**Calculated net spin moment per atom and formation energy of crystals that contain palladium**

Listed below are 6 crystals that contain palladium together with their net spin moment per atom and formation energy, as calculated in Quantum ESPRESSO 7.5 at the PBE level. The column of mean atomic masses needs no calculation, since it comes straight from the formula.

\begin{tabular}{lrrr}
\hline
crystal & net moment per atom (μB) & formation energy (eV/atom) & mean atomic mass (u) \\
\hline
Fe2Ni3Pd2Pt (Pmm2) & 1.16 & -0.10 & 87.0 \\
ZrFePd (Imma) & 0.53 & -0.34 & 84.5 \\
MnCoCu3Pd3 (Pmm2) & 0.86 & -0.04 & 78.0 \\
Co3Pd2 (I4/mmm) & 1.22 & 0.03 & 77.9 \\
Fe2Ni3Pd2Ru (Pmm2) & 1.20 & 0.05 & 75.2 \\
Fe2Ni8PdPt (P2/m) & 0.98 & -0.07 & 73.6 \\
\hline
\end{tabular}

For the net spin moment per atom, the extremes are Co3Pd2 (1.22 μB) and ZrFePd (0.53 μB), the former being the largest and the latter the smallest. As a general trend, a crystal with a higher formation energy tends to have a larger net spin moment per atom too. One case running against this is MnCoCu3Pd3, whose formation energy (-0.04 eV/atom) exceeds that of Fe2Ni3Pd2Pt (-0.10 eV/atom) while its net spin moment per atom (0.86 μB) is smaller than that of Fe2Ni3Pd2Pt (1.16 μB). Of the crystals in the table, 3 contain nickel. Their net spin moment per atom averages 1.11 μB, against 0.87 μB for the others.